## Results for crystals that contain aluminium: band gap and electronic permittivity

Values of band gap and electronic permittivity were calculated for 15 crystals that contain aluminium using r2SCAN+D3(BJ) in the unnamed code and are tabulated here.

```
crystal	structure	band gap (eV)	electronic relative permittivity
AlGaAg2O4	P-3m1	1.3	5.449
GaAlP2	R3m	0.9	10.320
AlAgO2	P6_3/mmc	1.9	5.323
ScAlCuAgS4	I-4	1.8	6.416
LaAlO3	R-3c	4.4	4.405
LaYAl2O6	R32	5.1	4.166
AlCuTe2	I-42d	1.8	8.555
AlGa2Ag3O6	C2/m	1.4	5.486
Zn2AlAgSe2S2	Fmm2	2.1	5.871
AlCuS2	I-42d	2.3	6.018
ScAlO3	R3c	5.3	3.912
ScAlGa4N6	Cm	2.9	5.397
AlP	wurtzite	2.3	7.372
Zn2AlCuS4	I-42m	2.3	5.732
YAl3O6	R3	5.9	3.481
```

There is an inverse tendency: where the band gap is larger, the electronic permittivity is usually lower. AlP is an exception to this: its band gap is larger than that of AlGaAg2O4 (2.3 eV against 1.3 eV), yet its electronic permittivity is higher (7.372 against 5.449). Likewise, AlCuS2 has a larger band gap than AlAgO2 (2.3 eV and 1.9 eV), while its electronic permittivity of 6.018 is higher than the 5.323 found for AlAgO2. Of the crystals in the table, YAl3O6 has the largest band gap, at 5.9 eV, and GaAlP2 has the smallest band gap, at 0.9 eV. Crystals that contain silver, 5 in total, average 1.7 eV in band gap, compared with 3.3 eV for the remaining ones.